For 9 crystals that contain thallium, the minimum direct gap, mean nearest-neighbour distance and formation energy were calculated with PBEsol in GPAW and collected in the table below.

| crystal | minimum direct gap (eV) | mean nearest-neighbour distance (Å) | formation energy (eV/atom) |
|---|---|---|---|
| LaTlS2 (R-3m) | 2.3 | 2.96 | -1.50 |
| KTlO (C2/m) | 1.7 | 2.44 | -0.99 |
| Tl4SnS4 (P-43m) | 1.2 | 2.74 | -0.29 |
| InTlTeSe (Ima2) | 0.3 | 2.88 | -0.39 |
| InTl2BiF6 (Fm-3m) | 1.3 | 2.49 | -1.85 |
| TlAsI4 (Cmmm) | 0.5 | 2.93 | -0.46 |
| AlTlSe2 (I4/mcm) | 0.3 | 2.61 | -0.70 |
| Tl2SnF6 (P-3m1) | 4.1 | 2.18 | -2.22 |
| Tl2SnF6 (Fm-3m) | 4.3 | 2.22 | -2.20 |

In most pairs of crystals, the one with the larger mean nearest-neighbour distance also had the higher formation energy. Not every pair followed it. LaTlS2 had a larger mean nearest-neighbour distance than Tl4SnS4 (2.96 Å against 2.74 Å), but a formation energy of -1.50 eV/atom, which was lower than the -0.29 eV/atom of Tl4SnS4. The mean nearest-neighbour distance ranged from 2.18 Å for Tl2SnF6 (P-3m1) to 2.96 Å for LaTlS2.